For 11 crystals that contain silver, the table gives the density, formation energy and mean nearest-neighbour distance. These are calculated values, obtained with PBEsol in VASP 6.6.1. The mean atomic mass column is read off the formula of each crystal and was not calculated.

| crystal | density (g/cm³) | formation energy (eV/atom) | mean nearest-neighbour distance (Å) | mean atomic mass (u) |
|---|---|---|---|---|
| Ag3SbTe4 (C2/m) | 7.781 | -0.045 | 2.836 | 119.47 |
| Sr2CoAg (P4/mmm) | 5.617 | 0.259 | 3.158 | 85.51 |
| Li4AgF5 (C2/m) | 3.931 | -2.513 | 1.996 | 23.06 |
| ScAlAg2 (Heusler) | 6.922 | -0.368 | 2.819 | 71.92 |
| RbAgF3 (cubic perovskite) | 5.111 | -1.880 | 2.346 | 50.07 |
| Al2CoAg (P3m1) | 6.344 | -0.015 | 2.581 | 55.19 |
| YAgSO (P3m1) | 4.662 | -1.489 | 2.206 | 61.21 |
| LiIn2AgTe4 (I-4) | 5.432 | -0.399 | 2.745 | 106.86 |
| Ca3Ag (Cu3Au type) | 3.099 | -0.021 | 3.509 | 57.03 |
| Sc2ZrNbAg4 (Pmm2) | 7.951 | -0.025 | 2.883 | 88.19 |
| CaAg3Pt2 (P6/mmm) | 11.026 | -0.256 | 2.778 | 125.64 |

In most of the table, the formation energy grows with the mean nearest-neighbour distance, so that a larger mean nearest-neighbour distance tends to come with a higher formation energy. Ag3SbTe4 and Al2CoAg go against this. Although Ag3SbTe4 has the larger mean nearest-neighbour distance of the two (2.836 Å and 2.581 Å), its formation energy of -0.045 eV/atom is lower than the -0.015 eV/atom of Al2CoAg. Of all the crystals in the table, Sr2CoAg has the highest formation energy, 0.259 eV/atom, and Li4AgF5 the lowest, -2.513 eV/atom.